# Calculated mean nearest-neighbour distance and band gap for crystals that contain yttrium

For 7 crystals that contain yttrium, we calculated the mean nearest-neighbour distance and band gap with vdW-DF in SIESTA, and the results are gathered in the table below.

\begin{tabular}{lrrr}
\hline
crystal & structure & mean nearest-neighbour distance (Å) & band gap (eV) \\
\hline
YMg3 & Fm-3m & 3.19 & 0.000 \\
YScIn2N4 & Fmmm & 2.35 & 0.975 \\
YSc3AlN5 & Cm & 2.20 & 0.456 \\
YTaO4 & P-4m2 & 2.12 & 2.325 \\
YTaO4 & P2/c & 2.00 & 3.998 \\
YCuO2 & P6\_3/mmc & 1.99 & 2.609 \\
YTaO4 & C2/c & 1.98 & 4.125 \\
\hline
\end{tabular}

There is a general tendency for the band gap to be smaller in crystals whose mean nearest-neighbour distance is larger. An exception appears with YScIn2N4 and YSc3AlN5. The band gap of YScIn2N4 is larger (0.975 eV, against 0.456 eV for YSc3AlN5), even though YScIn2N4 has the larger mean nearest-neighbour distance (2.35 Å, against 2.20 Å).

For the 4 crystals that contain oxygen, the mean band gap comes to 3.264 eV. The remaining crystals average 0.477 eV. The largest band gap in the table belongs to YTaO4 (C2/c) (4.125 eV). The smallest band gap belongs to YMg3 (0.000 eV).